Crystals of the CsCl type: lattice parameter a and density

For 7 crystals of the CsCl type, the table gives the lattice parameter a and density. The calculations used optB86b-vdW as implemented in VASP.

```
crystal   a (Å)  density (g/cm³)
FeCo     2.8147            8.547
MnAl     2.9268            5.426
AlCu     2.9761            5.703
WMo      3.1587           14.741
LiCl     3.2485            2.053
GaPb     3.6950            9.115
CsBr     4.2673            4.548
```

CsBr has the largest lattice parameter a, at 4.2673 Å, and FeCo the smallest, at 2.8147 Å. The lattice parameter a and the density show no clear relation in this table.